For 6 crystals of the CsCl type that contain mercury we list here the formation energy and lattice parameter a, which were obtained from calculations with MACE-MPA-0, carried out in MACE.

| crystal | formation energy (eV/atom) | a (Å) |
|---|---|---|
| SrHg | -0.534 | 4.033 |
| MnHg | 0.288 | 3.319 |
| LaHg | -0.506 | 3.920 |
| CaHg | -0.554 | 3.803 |
| LiHg | -0.373 | 3.331 |
| YHg | -0.514 | 3.729 |

The formation energies range from -0.554 eV/atom for CaHg up to 0.288 eV/atom for MnHg. A tendency can be seen between the two properties, in that a higher formation energy usually comes with a smaller lattice parameter a. The tendency does not hold everywhere. Compared with CaHg, SrHg has the higher formation energy (-0.534 eV/atom against -0.554 eV/atom) but a lattice parameter a that is larger, 4.033 Å against 3.803 Å.